For 9 crystals of 5 elements, the table reports the bulk modulus, shear modulus, band gap and mean nearest-neighbour distance as calculated with PBEsol in VASP 6.6.1.

| crystal | structure | bulk modulus (GPa) | shear modulus (GPa) | band gap (eV) | mean nearest-neighbour distance (Å) |
|---|---|---|---|---|---|
| AlGaIn2As2P2 | Fmm2 | 68.90 | 35.73 | 0.7 | 2.4495 |
| KNaAlGaTe4 | I222 | 23.20 | 13.31 | 0.8 | 2.8447 |
| ZrSiGeSnO8 | Pm | 222.86 | 111.76 | 1.8 | 1.9025 |
| Sc2AlInSi4O14 | C2 | 164.66 | 57.09 | 4.0 | 1.7086 |
| ZnCd2HgSe3S | Pm | 56.35 | 17.30 | 0.2 | 2.4887 |
| BaSr2Al3Si3H3 | R3 | 54.24 | 42.20 | 0.5 | 2.1238 |
| Al4NiPtIrRu | Pmmm | 212.40 | 92.39 | 0.0 | 2.5351 |
| K2Li2HfTiN4 | I-42m | 66.43 | 25.21 | 2.1 | 2.1545 |
| CsRbNaScF6 | F-43m | 40.94 | 22.93 | 7.1 | 2.2640 |

Of all entries, ZrSiGeSnO8 has the highest shear modulus (111.76 GPa) and KNaAlGaTe4 the lowest shear modulus (13.31 GPa). Crystals with a higher bulk modulus tend to have a higher shear modulus as well, though not in every case.

Compared with BaSr2Al3Si3H3, K2Li2HfTiN4 has a higher bulk modulus (66.43 GPa against 54.24 GPa) and still a shear modulus that is lower (25.21 GPa against 42.20 GPa). The 3 crystals that contain silicon have a mean shear modulus of 70.35 GPa, the others a mean of 34.48 GPa. Band gaps calculated with PBEsol are usually smaller than measured ones.